Calculated defect formation energy, gap between filled and empty levels and maximum shift of a host atom of point defects in crystals that contain scandium

This table holds calculated defect formation energy, gap between filled and empty levels and maximum shift of a host atom for 7 point defects in crystals that contain scandium. The method is r2SCAN+D3(BJ), and the program is the unnamed code.

| crystal | crystal structure | defect | defect formation energy (eV) | gap between filled and empty levels (eV) | max. shift of a host atom (Å) |
|---|---|---|---|---|---|
| Sc2Au2GeSn | P-4m2 | Sn interstitial, cell of 25 atoms | 2.5 | 0.000 | 2.6 |
| KMgScN2 | P-4m2 | Mg vacancy, cell of 39 atoms | 4.8 | 0.000 | 0.3 |
| ScZnInO4 | R3m | In-on-Zn antisite, cell of 49 atoms | 0.8 | 0.000 | 0.1 |
| Sc2AlGaO6 | R3 | Sc vacancy (site 2 of 2), cell of 39 atoms | 13.6 | 0.175 | 0.2 |
| SrSc2O4 | Cmcm | O vacancy (next to 4 Sc), cell of 41 atoms | 7.2 | 0.603 | 0.1 |
| ScAlGa2O6 | R3 | Al vacancy, cell of 39 atoms | 12.9 | 0.627 | 0.4 |
| Y3Sc2Al3O12 | Ia-3d | Sc-on-Al antisite, cell of 80 atoms | -0.3 | 5.119 | 0.2 |

Sorting by gap between filled and empty levels leaves the maximum shift of a host atom without a clear pattern. Mean gap between filled and empty levels: 1.974 eV for the 3 crystals that contain aluminium, 0.151 eV for the rest.

Neutral defects only. The energies assume atoms are exchanged with the pure elements.